# Young's modulus, elastic constant C12 and Debye temperature of crystals of two elements, a worked exercise

The table below lists the Young's modulus, elastic constant C12 and Debye temperature of 8 crystals of two elements, all calculated with PET-OMat-S in UPET.

```
crystal     structure  Young's modulus (GPa)  C12 (GPa)  elastic Debye temperature (K)
CoCu          WC type                    174        159                            401
Co2Ag          I4/mmm                    141         77                            336
BeSe      zinc blende                    129         48                            452
Al2Cu    antifluorite                    111         71                            426
Nb8Ru          I4/mmm                    106        140                            268
TaCu             R-3m                     80        161                            199
Cu4Ag3         I4/mmm                     75         89                            234
AgSn3          I4/mmm                     15         54                             95
```

As a general tendency, where the Young's modulus is higher, the Debye temperature is higher too. This does not hold for every pair. Although the Young's modulus of CoCu (174 GPa) is higher than that of BeSe (129 GPa), the Debye temperature of CoCu is lower: 401 K against 452 K.